For 8 crystals of space group P-6m2, the formation energy, volume per atom and density below were calculated with PBE in Quantum ESPRESSO. The mean atomic mass is not a calculated result but follows from the formula. With PBE, volumes usually come out slightly too large and densities slightly too small.

```
crystal    mean atomic mass (u)  formation energy (eV/atom)  volume per atom (Å³)  density (g/cm³)
Zr6BiSb                     110                      −0.289                 22.62            8.059
Ag3I2Br                     110                      −0.275                 28.38            6.411
Mn3Cu3Sn2                    74                       0.117                 14.67            8.386
TaNb4P5                      71                      −1.015                 16.00            7.343
La2Be3As4                    67                      −0.584                 24.48            4.556
ZnSnN2                       53                       0.313                 13.26            6.640
Ti4AlCdC2                    44                      −0.667                 14.55            5.062
Ti2NCl                       36                      −1.045                 12.49            4.824
```

Crystals with a larger volume per atom mostly have a higher mean atomic mass. Compare La2Be3As4 and Mn3Cu3Sn2: the volume per atom is 24.48 Å³ against 14.67 Å³, the mean atomic mass 67 u against 74 u, so La2Be3As4 combines a larger volume per atom with a mean atomic mass that is lower. The volume per atom ranges from 12.49 Å³ for Ti2NCl to 28.38 Å³ for Ag3I2Br. The mean atomic mass of Mn3Cu3Sn2 is 74 u, that of Ti4AlCdC2 44 u, although their volume per atom is nearly the same (14.67 Å³ against 14.55 Å³).